We calculated the maximum gap near the Fermi level and maximum atomic spin moment of 10 point defects in crystals that contain niobium with r2SCAN, using GPAW. The results are listed below.

| crystal | crystal structure | defect | max. gap near the Fermi level (eV) | max. spin moment of an atom (μB) |
|---|---|---|---|---|
| NbPO5 | P4/nmm | Sn-doped, cell of 28 atoms | 3.485 | 0.4 |
| Y2TaNbO8 | C2 | H interstitial, cell of 25 atoms | 3.357 | 0.7 |
| Ba3MgNb2O9 | P-3m1 | 16.7% Ti | 3.235 | 0.1 |
| LaNbO4 | I4_1/a | Nb interstitial, cell of 25 atoms | 2.620 | 0.4 |
| Lu2TaNbO8 | P2 | Lu vacancy (site 2 of 2), cell of 23 atoms | 2.600 | 0.3 |
| LiNbCl6 | R-3 | W-doped, cell of 32 atoms | 1.926 | 0.7 |
| Rb3NbO8 | I-42m | P-doped, cell of 24 atoms | 1.615 | 0.3 |
| Ta3NbN4O4 | Cm | 8.33% C | 1.212 | 0.2 |
| NbCu3Se4 | P-43m | Mo-doped, cell of 32 atoms | 0.947 | 0.7 |
| NbS2I2 | – | 25% Te, sheet | 0.813 | 0.3 |

Sorting the rows by maximum gap near the Fermi level leaves the maximum atomic spin moment without any recognisable pattern. The mean maximum gap near the Fermi level is 2.589 eV among the 7 crystals that contain oxygen and 1.229 eV among the rest.